**Maximum atomic spin moments in crystals that contain fluorine**

For this comparison I took 6 crystals that contain fluorine and calculated their maximum atomic spin moments with r2SCAN, using VASP. All structures were first relaxed with PBE+U, and the calculations start from those. I include the mean atomic mass for reference. It depends only on the formula.

| crystal | structure | max. spin moment of an atom (μB) | mean atomic mass (u) |
|---|---|---|---|
| MgVOF3 | C222_1 | 1.9 | 24.7 |
| K3NiF6 | P-1 | 2.2 | 29.0 |
| CaCrInF6 | P321 | 2.9 | 35.7 |
| NiCu2O2F | P-3m1 | 1.5 | 39.5 |
| Ni3HgOF6 | Cmc2_1 | 1.8 | 46.1 |
| CrTlAu2F6 | Fm-3m | 2.9 | 76.4 |

The 3 crystals that contain oxygen have a mean maximum atomic spin moment of 1.7 μB, the others one of 2.7 μB. The maximum atomic spin moment tells me little about the mean atomic mass here. The two do not seem to be related in any clear way.